This table collects our PBEsol results for the band gap and maximum zone-centre phonon frequency without LO shift of 12 crystals that contain oxygen. We run all calculations in VASP 6.6.1.

| crystal | structure | band gap (eV) | max. phonon at Γ, no LO shift (cm⁻¹) |
|---|---|---|---|
| Ba3GeO4 | Pm-3m | 1.4 | 269 |
| AuReO4 | I4_1/a | 0.8 | 878 |
| KGaSnO4 | P6_3 | 2.3 | 885 |
| Zr3SiO8 | P-4m2 | 1.7 | 713 |
| HfSn3O8 | P-4m2 | 1.3 | 701 |
| HfTiO4 | Pmmn | 2.2 | 738 |
| ZrO | rock salt | 0.0 | 400 |
| ScInO2 | P6_3/mmc | 0.0 | 592 |
| Hf3TiO8 | Immm | 2.6 | 804 |
| Cs3TaO8 | I-42m | 3.2 | 901 |
| Sr2LaNbO6 | Fm-3m | 3.1 | 834 |
| NaO | P-62m | 1.8 | 869 |

We see maximum zone-centre phonon frequency without LO shift and band gap move together in most rows: a crystal with a higher maximum zone-centre phonon frequency without LO shift usually has a larger band gap. AuReO4 and HfTiO4 go against this tendency: AuReO4 has the higher maximum zone-centre phonon frequency without LO shift (878 cm⁻¹ against 738 cm⁻¹), yet its band gap is smaller, 0.8 eV against 2.2 eV. A close match in maximum zone-centre phonon frequency without LO shift (878 cm⁻¹ for AuReO4, 885 cm⁻¹ for KGaSnO4) does not carry over to the band gap, which is 0.8 eV for AuReO4 and 2.3 eV for KGaSnO4. PBEsol tends to underestimate band gaps compared with measurement.